VASP calculations with PBE gave the maximum atomic spin moment and density of states near the Fermi level of the 15 films that contain manganese tabulated below.

| crystal | crystal structure | film | max. spin moment of an atom (μB) | DOS within 0.2 eV of the Fermi level (states/eV per atom) |
|---|---|---|---|---|
| MnO2(100) | rutile | 6.7 Å | 2.9 | 0.3 |
| V3Mn3Se2O10(100) | – | 10 Å, Se at the surface | 3.6 | 0.4 |
| TiMnSb2(11-20) | P-3m1 | 4.0 Å | 3.8 | 0.5 |
| MnZn3(111) | Cu3Au type | 8.8 Å | 3.6 | 0.6 |
| MnGa(110) | P4/mmm | 15.3 Å | 3.3 | 0.6 |
| Mn2ZnNi(110) | P4/mmm | 6.2 Å | 3.7 | 0.6 |
| MnP(100) | Pnma | 10.4 Å | 2.6 | 0.7 |
| MnCoP(010) | Pnma | 6.9 Å | 3.3 | 0.7 |
| MnCrTe2(11-20) | P-3m1 | 6.3 Å | 3.9 | 0.7 |
| Mn2CoSi(110) | F-43m | 4.0 Å | 3.7 | 0.8 |
| MnNiGe(11-20) | P6_3/mmc | 6.1 Å | 3.3 | 0.8 |
| CaMnSi(100) | P4/nmm | 3.9 Å | 3.1 | 0.9 |
| MnFe6Co(010) | – | 8 Å, Mn at the surface | 3.3 | 1.0 |
| MnCo2Pd(110) | P4mm | 3.9 Å | 3.8 | 1.2 |
| MnFe2Co(110) | P4mm | 6.0 Å | 3.3 | 1.4 |

The density of states near the Fermi level shows no clear dependence on the maximum atomic spin moment in these data. The density of states near the Fermi level averages 1.0 states/eV per atom among the 5 crystals that contain cobalt and 0.6 states/eV per atom among the others. The density of states near the Fermi level is highest for MnFe2Co(110) and lowest for MnO2(100), at 1.4 states/eV per atom and 0.3 states/eV per atom.